Films that contain tungsten and their calculated work function, mean nearest-neighbour distance and density of states near the Fermi level

We consider 9 films that contain tungsten. Their work function, mean nearest-neighbour distance and density of states near the Fermi level, given in the table, are results of PBEsol calculations carried out in the unnamed code.

\begin{tabular}{lrrrrr}
\hline
crystal & crystal structure & film & work function (eV) & mean nearest-neighbour distance (Å) & DOS within 0.2 eV of the Fermi level (states/eV per atom) \\
\hline
W2CO(11-20) & P3m1 & 8.8 Å & 4.623 & 2.01 & 0.3 \\
WMo4C5(010) & – & 14 Å, Mo at the surface & 4.312 & 2.14 & 0.4 \\
YWO4(010) & Cmmm & 10.3 Å & 3.746 & 1.99 & 0.5 \\
W3Si4Ge2(010) & C2/m & 4.6 Å & 4.606 & 2.52 & 0.5 \\
W4Mo(0001) & R-3m & 4.5 Å & 4.040 & 2.48 & 0.7 \\
RuWN(100) & P4/nmm & 5.6 Å & 5.028 & 2.04 & 0.9 \\
Zr2WSi2(100) & P4/mbm & 6.7 Å & 3.967 & 2.58 & 1.0 \\
TaW(100) & Cmmm & 11.2 Å & 4.124 & 2.70 & 1.1 \\
Ta4WMo5(110) & P4/mmm & 4.5 Å & 4.617 & 2.61 & 1.4 \\
\hline
\end{tabular}

The density of states near the Fermi level ranges from 0.3 states/eV per atom for W2CO(11-20) to 1.4 states/eV per atom for Ta4WMo5(110). In most cases, the crystals whose density of states near the Fermi level is higher are also those whose mean nearest-neighbour distance is larger. Consider, as a counterexample, RuWN(100) and W3Si4Ge2(010). The density of states near the Fermi level is 0.9 states/eV per atom for RuWN(100) and 0.5 states/eV per atom for W3Si4Ge2(010), whereas the mean nearest-neighbour distance is 2.04 Å and 2.52 Å, so the mean nearest-neighbour distance of RuWN(100) is smaller despite its higher density of states near the Fermi level.